# Results for net spin moments per atom of crystals that contain manganese

This table contains 19 crystals that contain manganese. Their net spin moments per atom were computed in VASP 6.6.1 with LDA. Relaxation of the crystal structures was carried out earlier with PBEsol. The mean atomic mass in the table is not a result of the calculations but follows from the formula.

| crystal | mean atomic mass (u) | net moment per atom (μB) |
|---|---|---|
| MnFe3CoNi3 (Amm2) | 57.19 | 1.85 |
| Mn2Fe2Co (I4mm) | 56.10 | 1.77 |
| MnFe3 (P4/mmm) | 55.62 | 1.72 |
| CaMnSeS (R3m) | 51.51 | 1.24 |
| MnCdSeS (R3m) | 69.59 | 1.22 |
| MnFeNi2Pt4 (I4/mmm) | 126.06 | 1.13 |
| MnFe2Co8Pt (Pmm2) | 69.43 | 1.09 |
| MnFe2Pd8Pt (Pmm2) | 101.09 | 1.09 |
| MnFePt6 (Fm-3m) | 160.16 | 1.05 |
| MnCoSi (Pnma) | 47.32 | 0.95 |
| MnFe4SiB2 (I4/mcm) | 41.00 | 0.84 |
| Mn2SiSn (P-6m2) | 64.17 | 0.81 |
| Mn3Co2NiPb6 (Cmmm) | 132.05 | 0.52 |
| Mn2Fe3Co3 (Pmm2) | 56.78 | 0.14 |
| Nb4MnC2S4 (P2/m) | 52.62 | 0.13 |
| MnCrB7C (Pm) | 19.46 | 0.04 |
| CaMgMn2Bi4 (Pmm2) | 126.27 | 0.00 |
| MnMoN2 (P-6m2) | 44.73 | 0.00 |
| MnB2 (P6/mmm) | 25.52 | 0.00 |

The values show no evident connection between the net spin moment per atom and the mean atomic mass. The mean net spin moment per atom is 1.19 μB for the 9 crystals that contain iron and 0.49 μB for all others.

It is not shown by calculations of this kind whether all of these crystals can be made, and some of them exist only on paper.